Table of density, c-axis lattice thermal conductivity at 300 K and mean nearest-neighbour distance for crystals that contain lithium

For 12 crystals that contain lithium, we calculated the density, c-axis lattice thermal conductivity at 300 K and mean nearest-neighbour distance with PET-OMAD-S, using UPET 0.3.1. The results are collected in the table below. Unlike the other columns, the mean atomic mass is simply worked out from the formula.

```
crystal	density (g/cm³)	c-axis lattice thermal conductivity at 300 K (W/(m K))	mean nearest-neighbour distance (Å)	mean atomic mass (u)
LiGeBO4 (I-4)	3.7	16.9	1.5898	22.05
LiCoO2 (R-3m)	5.1	7.6	1.9503	24.47
LiAlO2 (R-3m)	3.4	8.3	1.9614	16.48
NaLiTe (P4/nmm)	3.6	1.8	2.8997	52.51
LiSiBO4 (I-4)	2.7	19.5	1.5740	15.69
CaLi2SiO4 (I-42m)	3.0	4.7	1.8152	18.25
BaLiAs (P-6m2)	4.6	2.8	2.8739	73.06
KLiCdTe2 (I-4m2)	4.6	0.4	3.0191	82.73
KLiMgTe2 (I-4m2)	3.6	0.5	2.9920	65.11
CaLi2GeO4 (I-42m)	3.7	4.4	1.8902	23.82
CsLiS (P4/nmm)	3.8	1.1	2.8252	57.30
LiNbO3 (R3c)	4.7	5.4	1.9162	29.57
```

As a rule, the c-axis lattice thermal conductivity at 300 K tends to be lower where the mean atomic mass is higher. An example that does not fit is LiCoO2, whose mean atomic mass (24.47 u) is higher than that of CaLi2SiO4 (18.25 u), although its c-axis lattice thermal conductivity at 300 K (7.6 W/(m K)) is higher than that of CaLi2SiO4 (4.7 W/(m K)). BaLiAs and CsLiS are another exception. BaLiAs has the higher mean atomic mass (73.06 u against 57.30 u), yet its c-axis lattice thermal conductivity at 300 K is higher than that of CsLiS (2.8 W/(m K) against 1.1 W/(m K)).